Below are 6 crystals that contain iron. For each, the table gives density of states near the Fermi level and maximum atomic spin moment, calculated with RPBE in PySCF. Structure relaxation was done separately, with PBE.

```json
[
  {"crystal": "VFeCoGe", "structure": "F-43m", "DOS within 0.2 eV of the Fermi level (states/eV per atom)": 0.46, "max. spin moment of an atom (μB)": 1.042},
  {"crystal": "VFeIrGe", "structure": "F-43m", "DOS within 0.2 eV of the Fermi level (states/eV per atom)": 0.64, "max. spin moment of an atom (μB)": 1.954},
  {"crystal": "FeCo3", "structure": "Cu3Au type", "DOS within 0.2 eV of the Fermi level (states/eV per atom)": 0.93, "max. spin moment of an atom (μB)": 2.779},
  {"crystal": "FeNi3", "structure": "Cu3Au type", "DOS within 0.2 eV of the Fermi level (states/eV per atom)": 0.71, "max. spin moment of an atom (μB)": 3.100},
  {"crystal": "FePt3", "structure": "Cu3Au type", "DOS within 0.2 eV of the Fermi level (states/eV per atom)": 0.94, "max. spin moment of an atom (μB)": 3.488},
  {"crystal": "FePd3", "structure": "Cu3Au type", "DOS within 0.2 eV of the Fermi level (states/eV per atom)": 0.77, "max. spin moment of an atom (μB)": 3.496}
]
```

Density of states near the Fermi level spans from 0.46 states/eV per atom for VFeCoGe to 0.94 states/eV per atom for FePt3. So FePt3 has the highest density of states near the Fermi level and VFeCoGe the lowest density of states near the Fermi level. Maximum atomic spin moment and density of states near the Fermi level tend to move together. Where the maximum atomic spin moment is larger, the density of states near the Fermi level is mostly higher. Not every crystal fits. FeNi3 has a larger maximum atomic spin moment than FeCo3 (3.100 μB against 2.779 μB), but a lower density of states near the Fermi level (0.71 states/eV per atom against 0.93 states/eV per atom). Replace one element by the next one down its group: FeNi3 0.71 states/eV per atom, FePd3 0.77 states/eV per atom, FePt3 0.94 states/eV per atom. Each step raises the density of states near the Fermi level.